# The mean nearest-neighbour distance and density of crystals that contain titanium, as calculated

For 10 crystals that contain titanium, I calculated the mean nearest-neighbour distance and density with MACE-MPA-0 in MACE, and the results are in the table below. As for the mean atomic mass, that is taken from the formula rather than calculated.

| crystal | mean nearest-neighbour distance (Å) | density (g/cm³) | mean atomic mass (u) |
|---|---|---|---|
| TiTaO4 (P4/mmm) | 2.13 | 8.06 | 48.8 |
| Ti3NiSi4 (Pm) | 2.42 | 4.66 | 39.3 |
| TiRu2W (Pmma) | 2.60 | 12.19 | 108.5 |
| ScTi3C4 (Cmmm) | 2.18 | 4.56 | 29.6 |
| TiW7 (Im-3m) | 2.75 | 17.30 | 166.8 |
| TiAs (NiAs type) | 2.63 | 5.64 | 61.4 |
| BaTiS3 (P6_3/mmc) | 2.63 | 3.96 | 56.3 |
| TiNiCu (I4mm) | 2.56 | 7.18 | 56.7 |
| Mg2TiO4 (spinel) | 1.93 | 3.51 | 22.9 |
| Ti3GeO8 (P3) | 1.79 | 2.17 | 28.7 |

The largest mean nearest-neighbour distance belongs to TiW7 (2.75 Å), while Ti3GeO8 has the smallest (1.79 Å). Where the mean atomic mass is higher, the mean nearest-neighbour distance tends to be larger too. TiRu2W doesn't follow this. Its mean atomic mass is higher than that of BaTiS3 (108.5 u against 56.3 u), yet its mean nearest-neighbour distance, 2.60 Å, is smaller than the 2.63 Å of BaTiS3.